**Computed band gap, surface energy and ionisation energy for films that contain caesium**

We worked through 13 films that contain caesium in Quantum ESPRESSO, computing the band gap, surface energy and ionisation energy of each with PBEsol, and the results went into the table below.

\begin{tabular}{lrrrrr}
\hline
crystal & crystal structure & film & band gap (eV) & surface energy (J/m²) & ionisation energy (eV) \\
\hline
Cs2Ga2Br3Cl3(110) & Fmm2 & 15.0 Å & 1.0 & 0.144 & 5.50 \\
CsRbO2(100) & Imm2 & 4.2 Å & 1.1 & 0.317 & 2.01 \\
CsInTe3(010) & P2\_1/c & 6.6 Å & 1.6 & 0.119 & 4.50 \\
CsTlP2S6(100) & Imm2 & 7.1 Å & 1.8 & 0.088 & 5.66 \\
Cs2ZrI6(111) & Fm-3m & 6.7 Å & 1.9 & 0.056 & 5.71 \\
Cs2IF(100) & P4/mbm & 8.7 Å & 2.7 & 0.116 & 3.44 \\
CsBr(110) & CsCl type & 9.0 Å & 3.9 & 0.154 & 5.20 \\
CsSO2F(010) & Pnma & 9.5 Å & 4.0 & 0.159 & 6.33 \\
CsKBr2(11-20) & P-3m1 & 4.7 Å & 4.4 & 0.159 & 6.17 \\
CsRbTiF6(11-20) & P3m1 & 12.1 Å & 4.5 & 0.255 & 7.79 \\
CsNbF6(11-20) & R-3 & 8.0 Å & 5.6 & 0.069 & 9.59 \\
CsScF4(100) & I-4m2 & 8.1 Å & 6.4 & -0.055 & 8.05 \\
CsKSiF6(110) & F-43m & 6.1 Å & 6.6 & 0.112 & 7.79 \\
\hline
\end{tabular}

We saw ionisation energy follow band gap in the main, so that a larger band gap usually went with a higher ionisation energy. One exception was Cs2IF(100) against Cs2Ga2Br3Cl3(110). Cs2IF(100) had the larger band gap (2.7 eV against 1.0 eV), yet its ionisation energy was lower, 3.44 eV against 5.50 eV. When we split the table, the 6 crystals that contain fluorine averaged a band gap of 5.0 eV and the rest one of 2.2 eV. Looking down the band gap column, CsKSiF6(110) came out on top with 6.6 eV, while Cs2Ga2Br3Cl3(110) was at the other end with 1.0 eV.